The table lists 13 crystals with the zinc-blende structure together with their volume per atom and density, as calculated with r2SCAN+SOC in VASP. Unlike the other columns, the mean atomic mass comes straight from the formula rather than from the calculations.

```
crystal  mean atomic mass (u)  volume per atom (Å³)  density (g/cm³)
SiC                      20.0                  10.3             3.22
MoC                      54.0                  12.8             7.03
WC                       97.9                  12.9            12.61
InN                      64.4                  15.7             6.83
BeTe                     68.3                  22.7             4.99
HgS                     116.3                  26.0             7.43
InAs                     94.9                  28.5             5.53
GaSb                     95.7                  28.9             5.51
HgSe                    139.8                  29.5             7.87
AlSb                     74.4                  29.6             4.18
MgTe                     76.0                  33.7             3.74
HgTe                    164.1                  35.4             7.70
PbS                     119.6                  35.8             5.54
```

Of the crystals in the table, PbS has the largest volume per atom, at 35.8 Å³, and SiC the smallest, at 10.3 Å³. On the whole, the mean atomic mass follows the volume per atom upward, although some crystals may not fit the trend. A case that breaks the pattern is AlSb next to WC. Its volume per atom is larger, 29.6 Å³ compared with 12.9 Å³, and still its mean atomic mass is lower, 74.4 u compared with 97.9 u. For HgS 26.0 Å³, HgSe 29.5 Å³, HgTe 35.4 Å³, with one element swapped for the next one down the group, the volume per atom increases step by step.